**Change in volume per atom and distance to the site's neighbours in a set of silver-doped crystals that contain oxygen**

We calculated the change in volume per atom and distance to the site's neighbours of 14 silver-doped crystals that contain oxygen with PBEsol in VASP 6.6.1, and the table collects the results.

| crystal | crystal structure | defect | change in volume (%) | mean distance to neighbours (Å) |
|---|---|---|---|---|
| MgNi4O8 | R-3m | Ag-doped, cell of 26 atoms | 4.513 | 2.1326 |
| ZrO2 | P4_2/nmc | Ag-doped, cell of 24 atoms | 1.414 | 2.0714 |
| NaBiO3 | R-3 | Ag-doped, cell of 30 atoms | -0.128 | 2.4080 |
| SrTiO3 | cubic perovskite | Ag-doped, cell of 40 atoms | -0.330 | 2.7978 |
| Mg3CdO4 | Amm2 | Ag-doped, cell of 32 atoms | -0.435 | 2.1853 |
| SiGeO4 | Cmmm | Ag-doped, −2.25% biaxial strain in the (001) plane, cell of 24 atoms | 1.971 | 1.9787 |
| MgZnO2 | Pmn2_1 | Ag-doped, +1% biaxial strain in the (001) plane, cell of 32 atoms | 1.628 | 2.2017 |
| Mg2Zn3CdO6 | P3m1 | Ag-doped, cell of 36 atoms | 1.286 | 2.2370 |
| MgCr2O4 | I4_1/amd | Ag-doped, cell of 28 atoms | 2.200 | 2.1295 |
| Al2CdSO3 | R-3m | Ag-doped, cell of 28 atoms | -0.603 | 2.2183 |
| Na2CaOF2 | P4/mmm | Ag-doped, +1% biaxial strain in the (001) plane, cell of 24 atoms | -1.870 | 2.3348 |
| Si3SnO8 | Cmmm | Ag-doped, cell of 24 atoms | 7.060 | 2.0245 |
| SiO2 | P4_2/mnm | Ag-doped, cell of 24 atoms | 5.703 | 1.9858 |
| AlCuO2 | P6_3/mmc | Ag-doped, cell of 32 atoms | 1.269 | 2.0046 |

Among these crystals, Ag-doped SiGeO4 has the smallest distance to the site's neighbours, 1.9787 Å, while that of Ag-doped SrTiO3 is largest, 2.7978 Å. Comparing any two crystals, the one with the larger change in volume per atom usually has the smaller distance to the site's neighbours. For Ag-doped MgNi4O8 and Ag-doped AlCuO2, the change in volume per atom is 4.513 % and 1.269 %, and the distance to the site's neighbours is 2.1326 Å and 2.0046 Å. Here the crystal with the larger change in volume per atom has the larger distance to the site's neighbours, against the tendency. Of the crystals listed, 3 contain silicon. Their mean distance to the site's neighbours is 1.9963 Å, compared with 2.2474 Å for the others.